**Crystals that contain iodine: volume per atom, band gap and density**

We calculated the volume per atom, band gap and density of 9 crystals that contain iodine with PBE, using VASP 6.6.1, and collected the results in the table below. These calculations do not show whether all of these crystals can be made. Some of them exist only on paper.

| crystal | volume per atom (Å³) | band gap (eV) | density (g/cm³) |
|---|---|---|---|
| MnNiPI (P3m1) | 18.43 | 0.000 | 6.114 |
| PdPtPI (P3m1) | 20.33 | 0.000 | 9.379 |
| In4Ag3AuI4N4 (C2) | 25.15 | 0.000 | 6.370 |
| Cu5AgI6 (Pm) | 29.33 | 1.055 | 5.601 |
| Sn2SbI (P4/mmm) | 33.70 | 0.000 | 5.988 |
| Cs2AlAuI6 (P4/mmm) | 40.79 | 0.000 | 5.093 |
| CsSnIBr2 (P4/mmm) | 44.02 | 0.474 | 4.061 |
| BaLi2I4 (P-42m) | 47.15 | 3.692 | 3.315 |
| NbI4 (P4/mcc) | 53.40 | 0.000 | 3.735 |

The highest density belongs to PdPtPI (9.379 g/cm³), the lowest density to BaLi2I4 (3.315 g/cm³). Ordering the crystals by rising density puts them roughly in order of falling volume per atom. PdPtPI and MnNiPI go against this. PdPtPI has the higher density (9.379 g/cm³ against 6.114 g/cm³), yet its volume per atom is larger (20.33 Å³ against 18.43 Å³). Why is PdPtPI denser than MnNiPI when its atoms take up more room? Its mean atomic mass is 114.84 u, against 67.88 u for MnNiPI, and that outweighs the larger volume per atom.